The following table reports calculated lattice parameter a and density for 7 crystals of space group Pm-3m, obtained with rMS-RPBEl in VASP 6.6.1. Unlike the other columns, the mean atomic mass does not result from the calculations and is obtained from the formula alone.

```
crystal    a (Å)  mean atomic mass (u)  density (g/cm³)
Lu3ScSb4  6.0358                 132.1            7.981
Er3InN    4.8116                 126.1            9.400
CdHg3O4   4.8836                  97.3           11.095
NbCo2Ag   6.0447                  79.7            9.583
Y3InN     4.8277                  79.1            5.838
Cd3HgO4   4.8129                  75.2            8.964
CaPb3F8   5.9126                  67.8            6.537
```

No systematic correlation between the density and the lattice parameter a is apparent in these data. The density of Er3InN (9.400 g/cm³) is close to that of NbCo2Ag (9.583 g/cm³), while the lattice parameter a of Er3InN (4.8116 Å) departs clearly from that of NbCo2Ag (6.0447 Å).